### Computed volume per atom, band gap and minimum optical phonon frequency, crystals that contain zinc

Given: the volume per atom, band gap and minimum optical phonon frequency of 10 crystals that contain zinc, as calculated with r2SCAN+D3(BJ)-ATM in the unnamed plane-wave code.

| crystal | structure | volume per atom (Å³) | band gap (eV) | min. optical phonon at Γ (cm⁻¹) |
|---|---|---|---|---|
| MgZnO2 | R3m | 11.720 | 2.236 | 120.04 |
| Zn2SiSnO6 | R3 | 9.739 | 2.909 | 113.12 |
| ZnSnO3 | R3c | 11.179 | 2.050 | 111.93 |
| HfZn2SiO6 | R3 | 9.899 | 4.222 | 72.63 |
| Zn3CdS4 | P-43m | 20.696 | 2.341 | 70.53 |
| MgZn2Cd3O6 | P31m | 13.826 | 0.769 | 70.02 |
| CdZnS2 | P-4m2 | 22.062 | 1.962 | 69.02 |
| Mg3ZnTe4 | P-43m | 31.998 | 2.444 | 56.49 |
| Zn2SeS | P3m1 | 20.896 | 2.104 | 46.55 |
| ZnSe | P4_2/mnm | 23.603 | 2.058 | 14.64 |

MgZnO2 has the highest minimum optical phonon frequency in the table, 120.04 cm⁻¹. ZnSe has the lowest minimum optical phonon frequency, 14.64 cm⁻¹. Crystals with a higher minimum optical phonon frequency mostly have a smaller volume per atom. An exception: MgZnO2 has a higher minimum optical phonon frequency than HfZn2SiO6 (120.04 cm⁻¹ against 72.63 cm⁻¹), and still its volume per atom of 11.720 Å³ is larger than that of HfZn2SiO6, 9.899 Å³. Those that contain oxygen, 5 in all, average 97.55 cm⁻¹ in minimum optical phonon frequency. The remaining crystals average 51.45 cm⁻¹.